## Films with (0001) faces: mean nearest-neighbour distance and work function

Here are the mean nearest-neighbour distance and work function for 17 films with (0001) faces. All values were calculated with PBEsol, using VASP 6.6.1.

\begin{tabular}{lrrrr}
\hline
crystal & crystal structure & film & mean nearest-neighbour distance (Å) & work function (eV) \\
\hline
Mg3Sn(0001) & P6\_3/mmc & 15.6 Å & 3.1069 & 3.7 \\
Mg9Cd6Sn5(0001) & – & 13 Å, Cd at the surface & 3.0876 & 4.0 \\
NaMgCd6(0001) & – & 10 Å, Na at the surface & 3.0528 & 3.3 \\
Mg3Ag(0001) & P6\_3/mmc & 9.7 Å & 2.9288 & 4.0 \\
Rh(0001) & hcp & 10.8 Å & 2.6381 & 5.4 \\
IrRu2(0001) & – & 13 Å, Ru at the surface & 2.6377 & 5.3 \\
Ti11Nb2(0001) & – & 12 Å, Nb at the surface & 2.6181 & 3.4 \\
NbSi2(0001) & – & 9 Å, Nb at the surface & 2.5631 & 4.0 \\
NiPtIr(0001) & – & 13 Å, Ir at the surface & 2.5399 & 5.7 \\
CoIr2(0001) & CdI2 type & 6.4 Å & 2.5370 & 5.6 \\
Al3Cu2(0001) & P-3m1 & 5.0 Å & 2.4949 & 4.4 \\
Ni3Sn(0001) & P6\_3/mmc & 4.2 Å & 2.4700 & 4.7 \\
VSi2(0001) & P6\_222 & 10.6 Å & 2.4657 & 4.2 \\
AlCo2(0001) & – & 7 Å, Co at the surface & 2.4213 & 4.8 \\
Co(0001) & hcp & 5.9 Å & 2.4074 & 5.1 \\
CrSi2(0001) & P6\_222 & 10.5 Å & 2.3884 & 4.3 \\
Ce2O3(0001) & – & 12 Å, O at the surface & 2.3561 & 2.6 \\
\hline
\end{tabular}

The mean nearest-neighbour distance ranges from 2.3561 Å for Ce2O3(0001) to 3.1069 Å for Mg3Sn(0001). Comparing the mean nearest-neighbour distance with the work function, there is no clear relation between them for this set of crystals.